Crystals that contain nitrogen: computed density, volume per atom and density of states near the Fermi level

LDA calculations with VASP 6.6.1 were performed for 12 crystals that contain nitrogen, and the resulting density, volume per atom and density of states near the Fermi level are given in the table. Mean atomic masses were obtained from the formulae rather than from the calculations.

```
crystal,structure,density (g/cm³),volume per atom (Å³),mean atomic mass (u),DOS within 0.2 eV of the Fermi level (states/eV per atom)
Ta2NbCN2,Amm2,12.11,11.31,82.5,0.23
ZrHfN2,R-3m,10.86,11.38,74.4,0.31
ZrTaNbN3,Imm2,10.49,10.74,67.9,0.38
HfNb2CN2,P3m1,10.34,10.82,67.4,0.40
Mn6ZnInN2,P4/mmm,8.53,10.47,53.8,0.93
Mn6ZnAgN2,P4/mmm,8.43,10.46,53.1,1.01
ZrMoN2,P4/mmm,8.39,10.64,53.8,0.61
VMoN,Imma,8.23,10.82,53.6,0.50
Nb4AlN5,R-3m,7.81,9.96,46.9,0.39
Al2Ga2PN3,Pmm2,4.40,12.57,33.3,0.05
RbScCuN2,P-4m2,4.18,17.62,44.4,0.69
Al2AsN,Pmn2_1,3.96,14.97,35.7,0.08
```

The densities range from 3.96 g/cm³ for Al2AsN to 12.11 g/cm³ for Ta2NbCN2. Crystals with a higher density tend to show a higher mean atomic mass as well.

An exception is provided by Mn6ZnAgN2 and ZrMoN2: Mn6ZnAgN2 has the higher density (8.43 g/cm³ against 8.39 g/cm³), yet its mean atomic mass is lower (53.1 u against 53.8 u). Averaged over the 3 crystals that contain aluminium, the density amounts to 5.39 g/cm³. The average over the rest of the table is 9.06 g/cm³.